## Calculated densities of states near the Fermi level of crystals that contain germanium

The densities of states near the Fermi level in this table belong to 10 crystals that contain germanium and result from calculations with PBE in FLEUR. The column with the mean atomic mass follows from the formula and does not depend on the calculations.

| crystal | DOS within 0.2 eV of the Fermi level (states/eV per atom) | mean atomic mass (u) |
|---|---|---|
| SiGe (NiAs type) | 0.37 | 50.4 |
| ScGe (Cmcm) | 0.52 | 58.8 |
| Zr2NbGe6 (C222) | 0.32 | 79.0 |
| BaSrZn2Ge2 (P-6m2) | 0.35 | 83.5 |
| Ge2Sn3C (I-4m2) | 0.18 | 85.6 |
| In3Ge2 (C2/m) | 0.44 | 97.9 |
| ZrPtGe2 (Pmn2_1) | 0.41 | 107.9 |
| Pt4Si3Ge3 (P-6m2) | 0.36 | 108.2 |
| TaGe (P6_3/mmc) | 0.86 | 126.8 |
| GePb3 (P-4m2) | 0.32 | 173.6 |

This set of crystals shows no clear link between density of states near the Fermi level and mean atomic mass. The density of states near the Fermi level ranges from 0.18 states/eV per atom for Ge2Sn3C up to 0.86 states/eV per atom for TaGe.